# Results for crystals of three elements: minimum optical phonon frequency, maximum zone-centre phonon frequency without LO shift and mean nearest-neighbour distance

This table lists the minimum optical phonon frequency, maximum zone-centre phonon frequency without LO shift and mean nearest-neighbour distance of 14 crystals of three elements, calculated with PET-MAD-S 1.6 in UPET 0.3.1. The mean atomic mass column comes straight from the chemical formula, not from the calculations.

| crystal | structure | mean atomic mass (u) | min. optical phonon at Γ (cm⁻¹) | max. phonon at Γ, no LO shift (cm⁻¹) | mean nearest-neighbour distance (Å) |
|---|---|---|---|---|---|
| InB5N6 | Cm | 21.08 | 151 | 1276 | 1.5347 |
| MgGeN2 | P3m1 | 31.24 | 172 | 851 | 1.8724 |
| Zr3Ge3N8 | R3 | 43.12 | 91 | 820 | 1.8871 |
| VMoC2 | P4/mmm | 42.73 | -124 | 562 | 2.1347 |
| ZrTa3C4 | Pmmm | 85.26 | 68 | 640 | 2.2413 |
| In2AsN | R3m | 79.64 | 61 | 501 | 2.2901 |
| Al6AsP5 | P3m1 | 32.64 | 58 | 482 | 2.3765 |
| Ge4Pb7C3 | R3m | 126.93 | 19 | 468 | 2.4975 |
| CdHg3S4 | P3m1 | 105.30 | 19 | 286 | 2.5608 |
| Pd2PbAs2 | P4/nmm | 113.98 | -41 | 196 | 2.6727 |
| Ti3Zn2W | P4/mmm | 76.37 | 105 | 264 | 2.7216 |
| Ge3TeSe2 | C2/c | 83.91 | -108 | 178 | 2.7831 |
| Ta2HgMo | Heusler | 164.61 | 117 | 174 | 2.8470 |
| In2BrF | P4/mmm | 82.14 | -153 | 99 | 3.0993 |

The maximum zone-centre phonon frequency without LO shift ranges from 99 cm⁻¹ for In2BrF up to 1276 cm⁻¹ for InB5N6. The mean nearest-neighbour distance and the maximum zone-centre phonon frequency without LO shift mostly move in opposite directions, so a larger mean nearest-neighbour distance usually means a lower maximum zone-centre phonon frequency without LO shift. ZrTa3C4 and VMoC2 go against the trend. With 2.2413 Å against 2.1347 Å, ZrTa3C4 has the larger mean nearest-neighbour distance, yet its maximum zone-centre phonon frequency without LO shift of 640 cm⁻¹ is higher than the 562 cm⁻¹ of VMoC2. For the 4 crystals that contain nitrogen, the mean maximum zone-centre phonon frequency without LO shift comes to 862 cm⁻¹. The remaining crystals average 335 cm⁻¹. Where you see a negative value in the phonon table, read it as an imaginary frequency. Any such mode tells us this form of the structure is not stable.